# Calculated bulk modulus and maximum zone-centre phonon frequency without LO shift of crystals of space group C2/m

Calculations with PET-OMat-S in UPET were carried out for 8 crystals of space group C2/m, and the resulting bulk modulus and maximum zone-centre phonon frequency without LO shift are collected below.

| crystal | bulk modulus (GPa) | max. phonon at Γ, no LO shift (cm⁻¹) |
|---|---|---|
| CoCuAu2 | 138.15 | 217.18 |
| Ni5Ag2 | 153.01 | 258.53 |
| NiCu7 | 151.69 | 260.70 |
| Si3Pb2 | 49.39 | 446.39 |
| VReSi4 | 207.87 | 454.68 |
| ScIn7N8 | 153.18 | 533.34 |
| HfTa3O8 | 236.33 | 673.61 |
| Hf2TiMoC4 | 260.96 | 697.15 |

A higher maximum zone-centre phonon frequency without LO shift mostly goes with a higher bulk modulus. An exception is seen for Si3Pb2 and Ni5Ag2: Si3Pb2 has the higher maximum zone-centre phonon frequency without LO shift of the two (446.39 cm⁻¹ against 258.53 cm⁻¹), yet its bulk modulus is lower (49.39 GPa against 153.01 GPa).